## Table of lattice parameter b and lattice parameter a for crystals of space group P2 that contain oxygen

Calculations with PET-OMAD-S+D3(BJ) in UPET gave the lattice parameter b and lattice parameter a of 9 crystals of space group P2 that contain oxygen. These values are collected in the table. The column of mean atomic mass is not output of the calculations. It is taken from the formula.

| crystal | b (Å) | a (Å) | mean atomic mass (u) |
|---|---|---|---|
| HfTi3O8 | 5.493 | 4.62 | 37.5 |
| MgZnW2O8 | 5.658 | 4.66 | 48.8 |
| InCuW2O8 | 5.764 | 4.76 | 56.2 |
| LiInW2O8 | 5.769 | 4.78 | 51.5 |
| NaInW2O8 | 5.802 | 4.92 | 52.8 |
| InAgW2O8 | 5.830 | 4.95 | 59.9 |
| HfGePbO6 | 6.448 | 5.73 | 61.6 |
| ZrGePbO6 | 6.462 | 5.73 | 51.9 |
| SnSiO4 | 5.036 | 5.75 | 35.1 |

Where the lattice parameter b is larger, the mean atomic mass is mostly higher too. ZrGePbO6 and InCuW2O8 break the tendency. With 6.462 Å, the lattice parameter b of ZrGePbO6 is larger than the 5.764 Å of InCuW2O8. Its mean atomic mass, 51.9 u, is lower than the 56.2 u of InCuW2O8. The lattice parameter b is largest for ZrGePbO6 and smallest for SnSiO4. The values are 6.462 Å and 5.036 Å.